### Computed minimum direct gap, effective hole mass, effective electron mass and density for a set of crystals that contain calcium

Using SIESTA with PBE, we calculated the minimum direct gap, effective hole mass, effective electron mass and density of 8 crystals that contain calcium. The table summarizes the values.

\begin{tabular}{lrrrrr}
\hline
crystal & structure & minimum direct gap (eV) & hole mass (mₑ) & electron mass (mₑ) & density (g/cm³) \\
\hline
SrCaZrSnO6 & P4/mmm & 1.80 & 1.47 & 0.333 & 5.10 \\
CaS & rock salt & 3.21 & 0.50 & 0.420 & 2.56 \\
CaClF & P6\_3/mmc & 5.64 & 1.35 & 0.590 & 2.84 \\
CaCN2 & R-3m & 4.29 & 0.83 & 0.599 & 2.23 \\
CaBr2 & rutile & 4.42 & 1.74 & 0.848 & 3.21 \\
Ca2TiGeN4 & I-4 & 2.76 & 2.03 & 0.915 & 3.72 \\
CaWO4 & I4\_1/amd & 4.25 & 6.02 & 1.143 & 5.09 \\
CaCrO4 & I4\_1/amd & 2.25 & 4.79 & 1.348 & 3.04 \\
\hline
\end{tabular}

In most cases, a larger effective hole mass goes together with a higher density. Comparing CaCrO4 with SrCaZrSnO6 shows an exception. The effective hole mass of CaCrO4 is larger (4.79 mₑ against 1.47 mₑ), while its density is lower (3.04 g/cm³ against 5.10 g/cm³).